## Results for crystals of space group R3m that contain nitrogen: mean nearest-neighbour distance, formation energy and density

Calculations with LDA, run in CP2K, provide the mean nearest-neighbour distance, formation energy and density of the 14 crystals of space group R3m that contain nitrogen below. Unlike the other columns, the mean atomic mass follows directly from the formula, not from the calculations.

```
crystal	mean atomic mass (u)	mean nearest-neighbour distance (Å)	formation energy (eV/atom)	density (g/cm³)
In2SbN	91.35	2.3295	0.19	6.561
In5As2P2N	79.99	2.4362	-0.08	5.557
In2AsN	79.64	2.2779	0.03	6.335
Ga3In2As4N	75.25	2.3258	-0.20	5.755
In2PN	68.66	2.2546	-0.03	5.760
GaInN2	53.14	1.9841	-0.42	6.675
Ga5AsP3N	53.05	2.2281	-0.31	4.774
ZnSnN2	53.03	2.0126	-0.15	6.725
Ga3Sb2N5	52.27	2.0203	-0.14	6.479
GaBAsN	42.37	1.7803	-0.43	5.663
Al2GaIn2N5	42.34	1.9363	-0.85	5.686
BSbN2	40.15	1.7221	0.12	6.324
Al2Ga3P2N3	36.71	1.9883	-0.55	4.294
Sc2AlGaN4	30.33	2.1216	-1.65	5.144
```

No crystal here exceeds In5As2P2N in mean nearest-neighbour distance (2.4362 Å), and none falls below BSbN2 (1.7221 Å). Crystals with a larger mean nearest-neighbour distance tend to have a higher mean atomic mass as well, though not in every case. One exception involves Sc2AlGaN4 and GaInN2. The mean nearest-neighbour distance of Sc2AlGaN4 (2.1216 Å) exceeds that of GaInN2 (1.9841 Å), while its mean atomic mass (30.33 u) is lower than that of GaInN2 (53.14 u). Likewise, Al2Ga3P2N3 has a larger mean nearest-neighbour distance than GaBAsN (1.9883 Å against 1.7803 Å) and still a lower mean atomic mass (36.71 u against 42.37 u). In the series In2PN 2.2546 Å, In2AsN 2.2779 Å, In2SbN 2.3295 Å, one element moves down its group of the periodic table, and the mean nearest-neighbour distance rises at each step.